Calculated linear thermal expansion coefficient at 300 K, heat capacity at 300 K, volume per atom and entropy at 298 K of crystals of space group P4/mmm

For 10 crystals of space group P4/mmm, the linear thermal expansion coefficient at 300 K, heat capacity at 300 K, volume per atom and entropy at 298 K were calculated with PET-OMAD-S using UPET 0.3.1, and the results are gathered in the following table.

| crystal | linear thermal expansion at 300 K (×10⁻⁶/K) | isobaric heat capacity at 300 K (J/(K·mol of atoms)) | volume per atom (Å³) | entropy at 298 K (J/(K·mol of atoms)) |
|---|---|---|---|---|
| La2AsP | 5.94 | 24.3 | 28.1 | 42 |
| Ti2CN | 6.92 | 17.6 | 9.5 | 13 |
| ScAlRh2 | 9.11 | 23.2 | 14.5 | 28 |
| TiNbRu6 | 9.60 | 24.2 | 14.0 | 33 |
| Sc2CuRu | 11.14 | 23.9 | 16.1 | 32 |
| AlCoCu2 | 11.85 | 23.1 | 11.4 | 27 |
| CuIr | 12.67 | 24.6 | 12.9 | 37 |
| YPbS2 | 14.76 | 24.4 | 23.0 | 38 |
| Mg4GeSn | 18.15 | 24.0 | 23.5 | 33 |
| Sr2CaBiN | 18.61 | 24.2 | 26.0 | 38 |

The largest volume per atom in the table is found for La2AsP, namely 28.1 Å³, and the smallest for Ti2CN, namely 9.5 Å³. The entropy at 298 K and the volume per atom broadly move together in this set, so that crystals with a higher entropy at 298 K mostly show a larger volume per atom as well. The comparison between CuIr and Sc2CuRu does not fit this picture. The entropy at 298 K of CuIr is 37 J/(K·mol of atoms), higher than the 32 J/(K·mol of atoms) of Sc2CuRu, but the volume per atom of CuIr is smaller, at 12.9 Å³ compared with 16.1 Å³. Taken as a group, the 3 crystals that contain copper show a mean volume per atom of 13.5 Å³, compared with 19.8 Å³ for the others.